This table gives calculated ionisation energy, electron affinity and band gap for 10 sheets that contain gallium. The calculations used LDA and were run in GPAW. All structures had been relaxed with PBE+D3(BJ) before these calculations.

```
crystal                              form  ionisation energy (eV)  electron affinity (eV)  band gap (eV)
AlGaIn2Se6                   single layer                    5.62                   4.575          1.043
GaS                              4 layers                    5.90                   4.288          1.585
GaInSeS     turned 180°, Se over a hollow                    5.84                   4.922          0.923
GaAgBr4                          2 layers                    6.22                   5.146          1.075
Ga5InTe6                         2 layers                    4.91                   3.766          1.145
GaTe        turned 180°, Te over a hollow                    5.05                   4.276          0.773
Li3AlGa2S6                       2 layers                    6.87                   4.730          2.135
LiGaCl4                          3 layers                    7.93                   4.930          3.001
AlGaCl6                          2 layers                    8.01                   4.398          3.614
GaSe                 parallel, Se over Ga                    5.49                   4.178          1.311
```

- The range of electron affinity runs from 3.766 eV for Ga5InTe6 up to 5.146 eV for GaAgBr4.
- There is a clear tendency here. Where the electron affinity is larger, the ionisation energy is usually higher too.
- The tendency does not hold for GaInSeS and AlGaCl6. With 4.922 eV, GaInSeS has a larger electron affinity than AlGaCl6 (4.398 eV), while its ionisation energy, 5.84 eV, is lower than that of AlGaCl6 (8.01 eV).